### Volume per atom, band gap and density in crystals that contain zinc

Calculations with LDA in GPAW 26.7.0 give the volume per atom, band gap and density shown here. The set holds 10 crystals that contain zinc. One column is different. The mean atomic mass comes from the formula, not from the calculations.

| crystal | structure | volume per atom (Å³) | band gap (eV) | density (g/cm³) | mean atomic mass (u) |
|---|---|---|---|---|---|
| MgZn2SeS2 | I-4m2 | 20.58 | 2.0 | 4.0 | 50 |
| MgZnCdTe3 | P3m1 | 30.45 | 1.0 | 5.3 | 97 |
| ZnGa2Se4 | I-4 | 22.72 | 1.4 | 5.4 | 74 |
| ZnCuO2 | P-4m2 | 10.95 | 0.0 | 6.1 | 40 |
| ZnIn2Te4 | I-4 | 31.26 | 0.9 | 6.1 | 115 |
| Zn2HgTe2Se | I-4m2 | 26.87 | 0.2 | 6.9 | 111 |
| ZnHgSe2 | P-4m2 | 24.52 | 0.0 | 7.2 | 106 |
| LiZnCu2 | Heusler | 11.52 | 0.0 | 7.2 | 50 |
| ZnAg3 | Cu3Au type | 15.37 | 0.0 | 10.5 | 97 |
| TiZnIr2 | P4/mmm | 13.53 | 0.0 | 15.3 | 124 |

Crystals with a larger band gap mostly have a lower density. The trend is not strict. Take Zn2HgTe2Se and ZnCuO2. Zn2HgTe2Se has the larger band gap, 0.2 eV against 0.0 eV. But its density is higher, 6.9 g/cm³ against 6.1 g/cm³. Band gaps calculated with LDA are usually smaller than measured ones.